Crystals that contain palladium: mean nearest-neighbour distance and formation energy

The following table gives the mean nearest-neighbour distance and formation energy of 13 crystals that contain palladium, as calculated with MACE-MPA-0 in MACE.

| crystal | structure | mean nearest-neighbour distance (Å) | formation energy (eV/atom) |
|---|---|---|---|
| Co2Pd | I4/mcm | 2.2769 | 0.424 |
| CoNiPd | P-3m1 | 2.5667 | 0.103 |
| MnCoPd | P3m1 | 2.5093 | 0.101 |
| Cu2Au4Pd3Sn3 | P3m1 | 2.6187 | 0.020 |
| FeNi2Pd | P4/mmm | 2.6037 | −0.051 |
| Ag2PdSn | Pm | 2.8524 | −0.183 |
| CuAg2AuPd2Sn2 | Pm | 2.8281 | −0.184 |
| In2AgAuPd2 | P3m1 | 2.8231 | −0.316 |
| AuPd2SnSb | P3m1 | 2.7303 | −0.334 |
| PdSi | P2_13 | 2.5108 | −0.397 |
| CeGa6Pd | P4/mmm | 2.6410 | −0.492 |
| PdSi | Pnma | 2.4622 | −0.551 |
| Ti3Pd2PtGe3 | Amm2 | 2.5669 | −0.711 |

Within this set of crystals, the formation energy and the mean nearest-neighbour distance showed no clear connection. Of the crystals in the table, Ag2PdSn had the largest mean nearest-neighbour distance, at 2.8524 Å, and Co2Pd the smallest, at 2.2769 Å.